Each row of the table is one of 15 crystals of three elements, and the columns give its mean nearest-neighbour distance, density and minimum optical phonon frequency. The numbers were calculated in SIESTA 5.4.2 with revPBE+D3.

```
crystal            mean nearest-neighbour distance (Å)  density (g/cm³)  min. optical phonon at Γ (cm⁻¹)
MgSiN2 (I-42d)                                    1.85            3.113                           300.23
Al5SbP4 (I-4)                                     2.40            2.866                           119.47
Sr2CaO3 (P-3m1)                                   2.51            4.506                           100.79
MgZnO2 (Pmn2_1)                                   2.00            4.070                           100.69
Al5BiP4 (I-4)                                     2.41            3.468                            99.91
MgSiAs2 (I-42d)                                   2.43            3.568                            77.60
Zn2SeS (P-4m2)                                    2.36            4.816                            70.84
SrSnO3 (Imma)                                     2.18            6.049                            65.29
RbLuSe2 (R-3m)                                    3.00            5.771                            64.67
Ga2TeSe (R3m)                                     2.53            5.013                            46.03
InCuSe2 (I-42d)                                   2.48            5.636                            44.71
GaIn2Sb3 (I-4m2)                                  2.78            5.433                            37.28
Cd2AsI (P3m1)                                     2.71            5.265                            30.17
Zn2CdTe3 (C222_1)                                 2.69            5.591                            21.56
MgAgP (Pnma)                                      2.57            5.130                            17.67
```

Of the crystals listed, MgSiN2 has the highest minimum optical phonon frequency (300.23 cm⁻¹) and MgAgP the lowest (17.67 cm⁻¹). The minimum optical phonon frequency and the density mostly move in opposite directions: a higher minimum optical phonon frequency usually comes with a lower density.

SrSnO3 and MgAgP go against this tendency. SrSnO3 has the higher minimum optical phonon frequency of the two (65.29 cm⁻¹ against 17.67 cm⁻¹), yet its density (6.049 g/cm³) is higher than that of MgAgP (5.130 g/cm³). Averaging the minimum optical phonon frequency over the 4 crystals that contain magnesium gives 124.05 cm⁻¹. The same average over the other crystals gives 63.70 cm⁻¹.